**Survey of volume per atom and net spin moment per atom in crystals with the Heusler structure**

Listed below are 7 crystals with the Heusler structure with their volume per atom and net spin moment per atom. All values were computed with PBE using GPAW 26.7.0.

```
crystal  volume per atom (Å³)  net moment per atom (μB)
Zr2TiGe                 19.17                      0.00
VOs2Si                  13.34                      0.23
Ti2FeCo                 13.12                      0.23
AlCoAg2                 15.21                      0.35
TaMn2Al                 13.51                      0.50
VCo2Ge                  12.06                      0.75
MnCo2Ge                 11.83                      1.25
```

The volume per atom ranges from 11.83 Å³ for MnCo2Ge to 19.17 Å³ for Zr2TiGe. The volume per atom and the net spin moment per atom broadly move in opposite directions across the table. TaMn2Al and Ti2FeCo depart from this. TaMn2Al has the larger volume per atom (13.51 Å³ against 13.12 Å³), yet its net spin moment per atom is larger (0.50 μB against 0.23 μB).